### Band gaps for a set of crystals that contain gallium

The values below are calculated, not measured. They give the band gaps of 8 crystals that contain gallium, from PBEsol0 runs in VASP. The structures used here come from an earlier relaxation with PBEsol. The mean atomic mass needs no calculation. The formula fixes it.

```json
[
  {"crystal": "ScAl2GaN4", "structure": "P-42m", "mean atomic mass (u)": 28.08, "band gap (eV)": 5.037},
  {"crystal": "GaAlP2", "structure": "R3m", "mean atomic mass (u)": 39.66, "band gap (eV)": 2.877},
  {"crystal": "YScGaN3", "structure": "P3m1", "mean atomic mass (u)": 40.93, "band gap (eV)": 2.481},
  {"crystal": "LiGaW2O8", "structure": "P2/c", "mean atomic mass (u)": 47.69, "band gap (eV)": 5.433},
  {"crystal": "Y2GaN3", "structure": "I4/mmm", "mean atomic mass (u)": 48.26, "band gap (eV)": 2.361},
  {"crystal": "AlGa3AsP3", "structure": "Amm2", "mean atomic mass (u)": 50.50, "band gap (eV)": 2.567},
  {"crystal": "GaAgSeS", "structure": "Cc", "mean atomic mass (u)": 72.16, "band gap (eV)": 2.340},
  {"crystal": "GaAs", "structure": "zinc blende", "mean atomic mass (u)": 72.32, "band gap (eV)": 2.062}
]
```

Crystals with a larger band gap mostly have a lower mean atomic mass. There are exceptions. Compare LiGaW2O8 and GaAlP2: band gap 5.433 eV and 2.877 eV, mean atomic mass 47.69 u and 39.66 u. Here the crystal with the larger band gap has the higher mean atomic mass, against the trend. Y2GaN3 and GaAgSeS are close in band gap, with 2.361 eV and 2.340 eV. In mean atomic mass they are far apart, at 48.26 u and 72.16 u.